Calculated here with PBEsol+SOC in VASP: band gap, effective hole mass and effective electron mass of 6 crystals of space group P3m1, one row per crystal. Structures were relaxed beforehand with PBEsol.

```
crystal    band gap (eV)  hole mass (mₑ)  electron mass (mₑ)
YAlInN3              1.5            0.71                 0.4
GaBSbP               0.5            0.23                 0.4
Si3PbC4              0.4            0.66                 0.3
Al3AsP2              1.1            0.32                 0.3
YAlN2                1.8            1.95                 0.2
Mg3HgSeS3            1.2            0.71                 0.2
```

Crystals with a larger band gap tend to have a larger effective hole mass as well, though not in every case. An exception is GaBSbP against Si3PbC4. Its band gap is larger (0.5 eV against 0.4 eV), yet its effective hole mass is smaller (0.23 mₑ against 0.66 mₑ). Looking down the effective hole mass column, the values run from 0.23 mₑ for GaBSbP to 1.95 mₑ for YAlN2.

These calculations do not show whether all of these crystals can be made. Some exist only on paper.